What follows are the calculated density and mean nearest-neighbour distance of 16 crystals of four elements. The method was PBEsol, and the program was VASP 6.6.1. Unlike the other columns, the mean atomic mass is not a calculated value. It is read off the formula.

```
crystal              mean atomic mass (u)  density (g/cm³)  mean nearest-neighbour distance (Å)
CdSnPbS3 (P3m1)                        89              6.4                                 2.81
BaPd2AsP (Cmm2)                        91              7.3                                 2.63
TaMn6Al3As3 (P-6m2)                    63              7.7                                 2.51
Al4Ni3Cu3Ag2 (P3m1)                    58              7.4                                 2.45
AlGaIn2P4 (P1)                         56              4.1                                 2.40
Hf3Nb3Al2C4 (P3m1)                     76              9.0                                 2.32
BaSrZr2O6 (P-6m2)                      50              5.2                                 2.26
SrCaMo2O6 (P4/mmm)                     42              5.7                                 2.12
Sc4ZrHfO10 (Amm2)                      38              4.7                                 2.04
Li2VWO4 (P-1)                          39              7.6                                 2.03
LaTa2CuO7 (I-4m2)                      61              7.9                                 2.02
ScAl2InN4 (I-42m)                      34              4.5                                 1.97
Al2AgAuO4 (C2/m)                       53              8.0                                 1.96
V2MoSnO8 (Immm)                        37              5.7                                 1.95
Al2Cu2SO3 (Pm)                         33              4.9                                 1.95
AlB3P2N2 (Amm2)                        19              3.0                                 1.77
```

The mean nearest-neighbour distance is largest for CdSnPbS3 (2.81 Å) and smallest for AlB3P2N2 (1.77 Å). Look down the table, and a pattern appears. A higher mean atomic mass generally goes with a larger mean nearest-neighbour distance. Compare LaTa2CuO7 with BaSrZr2O6. The mean atomic mass is 61 u for LaTa2CuO7 and 50 u for BaSrZr2O6. The mean nearest-neighbour distance is 2.02 Å for LaTa2CuO7 and 2.26 Å for BaSrZr2O6. So LaTa2CuO7 has the higher mean atomic mass but the smaller mean nearest-neighbour distance.